# Formation energy and density of states near the Fermi level for a set of crystals that contain silicon

The following table gives formation energy and density of states near the Fermi level for each of 10 crystals that contain silicon, as calculated at the PBE level in GPAW 26.7.0.

| crystal | formation energy (eV/atom) | DOS within 0.2 eV of the Fermi level (states/eV per atom) |
|---|---|---|
| ZnCu2SiO4 (P-3m1) | -0.95 | 0.382 |
| TiTaSi4 (F222) | -0.52 | 0.263 |
| Na6SiO (P-6m2) | -0.18 | 0.328 |
| NbV2Si6 (C2/m) | -0.41 | 0.391 |
| TiNbSi2 (Immm) | -0.46 | 0.488 |
| SiGePb2 (C2/m) | 0.25 | 0.385 |
| Li2ZnSi3 (P3m1) | -0.12 | 0.200 |
| WMoSi4 (P4/mmm) | -0.41 | 0.091 |
| Ni3Si (Fm-3m) | -0.37 | 0.694 |
| SiSn3 (R3m) | 0.11 | 0.077 |

Among these crystals, Ni3Si has the highest density of states near the Fermi level (0.694 states/eV per atom), while SiSn3 has the lowest (0.077 states/eV per atom). No clear connection between the density of states near the Fermi level and the formation energy can be seen in these data. Although NbV2Si6 and SiGePb2 are very close in density of states near the Fermi level, at 0.391 states/eV per atom and 0.385 states/eV per atom, their values of the formation energy, -0.41 eV/atom and 0.25 eV/atom, are clearly apart.